### Crystals of space group I-4m2 that contain phosphorus: effective electron mass and density

The table below gives effective electron mass and density for 10 crystals of space group I-4m2 that contain phosphorus, calculated with PBE using VASP 6.6.1.

```
crystal    electron mass (mₑ)  density (g/cm³)
Al2Ga3P5                0.313             3.33
Al2TlP3                 0.114             4.22
Ga3AsP2                 0.070             4.40
Na5SrCaP3               0.163             2.14
Al2GaP2N                0.113             3.30
GaB2P3                  0.337             3.54
Ga3In2P5                0.073             4.29
GaIn4P5                 0.047             4.49
Ga5As2P3                0.062             4.47
AlGa2SbP2               0.082             4.11
```

Across the table, a larger effective electron mass tends to go with a lower density. GaB2P3 and Na5SrCaP3 are an example where the tendency fails: the effective electron mass of GaB2P3 is larger (0.337 mₑ against 0.163 mₑ), and still its density, 3.54 g/cm³, is higher than the 2.14 g/cm³ found for Na5SrCaP3. Of the crystals listed, GaB2P3 has the largest effective electron mass (0.337 mₑ) and GaIn4P5 the smallest (0.047 mₑ).